We calculated the net spin moment per atom and density of states near the Fermi level for 6 crystals that contain platinum with LDA in FLEUR. The results are given in the table. Before these calculations, the crystal structures had been relaxed with rev-vdW-DF2. Only the mean atomic mass was independent of the calculations, being fixed by the formula of each crystal.

```
crystal    structure  mean atomic mass (u)  net moment per atom (μB)  DOS within 0.2 eV of the Fermi level (states/eV per atom)
TiPtMoSe6         R3                    90                     0.000                                                       0.84
ZrPtMoSe6         R3                    95                     0.096                                                       0.78
VPtTe2Se2       P2/m                   110                     0.227                                                       0.63
CrPtSe4         P2/m                    94                     0.415                                                       0.45
CrPtTe4         P2/m                   126                     0.448                                                       0.40
VPt2Se6        P-3m1                   102                     0.140                                                       0.40
```

As a rule, though not without exceptions, the crystals with the higher density of states near the Fermi level were those with the smaller net spin moment per atom. Comparing CrPtSe4 with VPt2Se6 gave a counterexample. The density of states near the Fermi level of CrPtSe4, 0.45 states/eV per atom, was higher than that of VPt2Se6, 0.40 states/eV per atom, whereas its net spin moment per atom, 0.415 μB, was larger than the 0.140 μB found for VPt2Se6.